**Point defects in crystals that contain gallium, calculated change in volume per atom and substitution energy**

Calculated values of change in volume per atom and substitution energy for 7 point defects in crystals that contain gallium follow. Method: MACE-MPA-0. Program: MACE.

| crystal | crystal structure | defect | change in volume (%) | substitution energy (eV) |
|---|---|---|---|---|
| GaAlP2 | P3m1 | O-doped, cell of 36 atoms | -2.2 | -2.252 |
| GaAg3 | Cu3Au type | Al-doped, cell of 32 atoms | -0.3 | -0.131 |
| Nb3Ga3N8 | Pm | Sn-doped, cell of 28 atoms | 1.0 | 1.233 |
| Ga3Sb2As | Pm | Sn-doped, cell of 24 atoms | 1.8 | 0.532 |
| ScGaCu2O4 | P-3m1 | Cd-doped, cell of 32 atoms | 3.5 | 2.249 |
| Ga3AlN4 | P3m1 | Ge-doped, cell of 32 atoms | 4.9 | 5.061 |
| Ga2AsN | R3m | Sn-doped, cell of 28 atoms | 7.2 | 0.682 |

Where the substitution energy is higher, the change in volume per atom is mostly larger as well. Against this, Cd-doped ScGaCu2O4 has a higher substitution energy than Sn-doped Ga2AsN (2.249 eV against 0.682 eV) but a smaller change in volume per atom (3.5 % against 7.2 %).

The defects are neutral, and their energies refer to atoms exchanged with the pure elements.